Computed minimum direct gap and effective hole mass of selected crystals that contain titanium

Calculations with r2SCAN in the unnamed code provide the minimum direct gap and effective hole mass of the 10 crystals that contain titanium compiled below. The crystal structures had been relaxed beforehand with PBEsol. Unlike the other quantities, the mean atomic mass is obtained from the formula rather than from the calculations.

| crystal | mean atomic mass (u) | minimum direct gap (eV) | hole mass (mₑ) |
|---|---|---|---|
| TiSiSn2O8 (P3m1) | 36.8 | 3.73 | 3.112 |
| MgHfTiO5 (Amm2) | 41.3 | 3.61 | 3.049 |
| TiSi2O6 (C222) | 22.2 | 4.78 | 2.130 |
| Ti3CO8 (R3m) | 23.6 | 3.21 | 1.780 |
| KScTi2O6 (Amm2) | 27.6 | 3.47 | 1.605 |
| Ba2HfTiO6 (P4/mmm) | 59.7 | 2.35 | 1.270 |
| BaCaTi2O6 (Pm) | 36.9 | 2.74 | 1.239 |
| TiCdCu2S4 (I-42m) | 52.0 | 1.00 | 1.068 |
| Zr4TiO10 (R-3m) | 38.2 | 2.54 | 0.874 |
| ZrTiPb2O6 (Amm2) | 64.9 | 2.64 | 0.576 |

In most cases, the effective hole mass is larger where the minimum direct gap is larger. ZrTiPb2O6 and Ba2HfTiO6 run counter to this trend. The minimum direct gap is 2.64 eV for ZrTiPb2O6 and 2.35 eV for Ba2HfTiO6, whereas the effective hole mass is 0.576 mₑ and 1.270 mₑ, so that the effective hole mass of ZrTiPb2O6 is smaller despite its larger minimum direct gap. TiSiSn2O8 has the largest effective hole mass in the table (3.112 mₑ), and ZrTiPb2O6 the smallest effective hole mass (0.576 mₑ).